Calculated lattice parameter a, formation energy and maximum zone-centre phonon frequency without LO shift for crystals of space group I-42d that contain phosphorus

The table lists lattice parameter a, formation energy and maximum zone-centre phonon frequency without LO shift for 14 crystals of space group I-42d that contain phosphorus, all calculated with PBEsol in the unnamed code.

```
crystal  a (Å)  formation energy (eV/atom)  max. phonon at Γ, no LO shift (cm⁻¹)
NaPN2    4.967                      -0.745                                  1082
BeSnP2   5.373                      -0.235                                   593
SiPbP2   6.706                      -0.026                                   492
SiSnP2   6.576                       0.008                                   483
MgSiP2   5.735                      -0.418                                   480
CdSiP2   5.644                      -0.212                                   476
GaAlP2   5.455                      -0.491                                   439
ZnGeP2   5.424                      -0.214                                   386
MgGeP2   5.769                      -0.298                                   380
CdGeP2   5.713                      -0.100                                   378
GePbP2   6.785                       0.108                                   373
ZnSnP2   5.622                      -0.190                                   350
GeSnP2   6.613                       0.127                                   349
CuSnP2   5.470                      -0.025                                   336
```

In most pairs of crystals, the one with the larger lattice parameter a also had the higher formation energy. MgGeP2 and CuSnP2 did not fit the tendency. MgGeP2 had the larger lattice parameter a, 5.769 Å against 5.470 Å, and still the lower formation energy, -0.298 eV/atom against -0.025 eV/atom.

The formation energy ranged from -0.745 eV/atom for NaPN2 to 0.127 eV/atom for GeSnP2. The lattice parameter a was almost equal for GaAlP2 and CuSnP2, at 5.455 Å and 5.470 Å, while the formation energy differed clearly, at -0.491 eV/atom and -0.025 eV/atom.